## Results for crystals of two elements: net spin moments per atom

Calculations with MS2 in GPAW 26.7.0 gave the net spin moments per atom listed here for 11 crystals of two elements. Before these calculations, the crystal structures were relaxed with PBEsol. The mean atomic mass followed directly from the chemical formula.

```
crystal   structure  net moment per atom (μB)  mean atomic mass (u)
FeB            Pnma                      0.62                  33.3
MnSi          P2_13                      0.50                  41.5
AlCo      NiAs type                      0.37                  43.0
AlCo3    Cu3Au type                      1.04                  50.9
MnZn3        P4/mmm                      0.00                  62.8
FeGe         P6/mmm                      0.69                  64.2
MnMo           Cmmm                      0.66                  75.4
FeRh      CsCl type                      2.15                  79.4
MnTe           Cmcm                      0.00                  91.3
MnAu      CsCl type                      0.00                 126.0
MnBi      NiAs type                      1.78                 132.0
```

Across the table, the 3 crystals that contain iron had a mean net spin moment per atom of 1.15 μB, and the others one of 0.54 μB. The values showed no evident connection between net spin moment per atom and mean atomic mass.